The table lists surface energy and band gap for 17 films with (11-20) faces, calculated with PBE in Quantum ESPRESSO.

| crystal | crystal structure | film | surface energy (J/m²) | band gap (eV) |
|---|---|---|---|---|
| Y4CdAs4S(11-20) | R3m | 9.0 Å | 0.614 | 1.14 |
| Zr2Hf2N3(11-20) | R3m | 8.1 Å | 2.253 | 0.00 |
| Si2Ge3C3(11-20) | P3m1 | 6.6 Å | 0.756 | 0.00 |
| GaInAs2(11-20) | P3m1 | 4.2 Å | 0.334 | 1.76 |
| ZrTiCS(11-20) | R3m | 10.0 Å | 1.912 | 0.00 |
| MnBi(11-20) | NiAs type | 4.3 Å | 0.564 | 0.00 |
| VN(11-20) | P6_3/mmc | 6.9 Å | 2.795 | 0.00 |
| Si2GeC(11-20) | R3m | 6.8 Å | 0.544 | 0.00 |
| Ti2PBr(11-20) | P-6m2 | 8.4 Å | 0.914 | 0.00 |
| SrMgTeSe(11-20) | R3m | 4.3 Å | 0.338 | 2.10 |
| AlInCu2Se4(11-20) | P-3m1 | 5.9 Å | 0.192 | 0.99 |
| TaSiC2(11-20) | P6_3mc | 8.1 Å | 1.810 | 0.00 |
| MgZn3Te2S2(11-20) | P3m1 | 4.2 Å | 0.204 | 2.76 |
| Pd2BiSb(11-20) | P-6m2 | 6.3 Å | 0.736 | 0.00 |
| MgZnSe2(11-20) | R3m | 4.1 Å | 0.295 | 2.72 |
| InAg(11-20) | P3m1 | 6.5 Å | 0.416 | 0.00 |
| VCoP2(11-20) | P6_3/mmc | 6.6 Å | 1.909 | 0.00 |

In surface energy, the table spans from AlInCu2Se4(11-20), at 0.192 J/m², up to VN(11-20), at 2.795 J/m². There is a general tendency for a higher surface energy to go with a smaller band gap. The comparison of Y4CdAs4S(11-20) with InAg(11-20) runs against the tendency: the surface energy of Y4CdAs4S(11-20) is higher (0.614 J/m² against 0.416 J/m²), whereas its band gap is larger (1.14 eV against 0.00 eV). Of the crystals in the table, 3 contain selenium. Their mean surface energy is 0.275 J/m², against 1.126 J/m² for the others.